### Computed density and volume per atom for crystals of three elements

With PBE in VASP 6.6.1, the density and volume per atom were calculated for 6 crystals of three elements. The table collects the results. Of the listed quantities, only the mean atomic mass is not a calculated result, since the formula fixes it.

```
crystal   structure  mean atomic mass (u)  density (g/cm³)  volume per atom (Å³)
Na2Al2O        P6mm                  23.2             1.76                 21.87
MgSi4N        P-43m                  25.1             2.14                 19.47
ZnBe3Se4      Pm-3m                  51.0             4.82                 17.57
TaNb2O5      P4/mmm                  55.8             9.23                 10.05
HfSiF        P6_3mc                  75.2             7.79                 16.03
HfGa2As2      P-3m1                  93.6             7.09                 21.90
```

At the top end of the volume per atom range stands HfGa2As2 with 21.90 Å³. The bottom end is TaNb2O5 with 10.05 Å³. Sorting by density brings out a trend: the volume per atom is mostly smaller where the density is higher, even if not in every case. One exception is HfGa2As2: its density is higher than that of MgSi4N (7.09 g/cm³ against 2.14 g/cm³), yet its volume per atom is larger, at 21.90 Å³ against 19.47 Å³. HfGa2As2 is the denser of the two even though its volume per atom is larger. The reason is that its atoms are heavier on average, with a mean atomic mass of 93.6 u against 25.1 u for MgSi4N.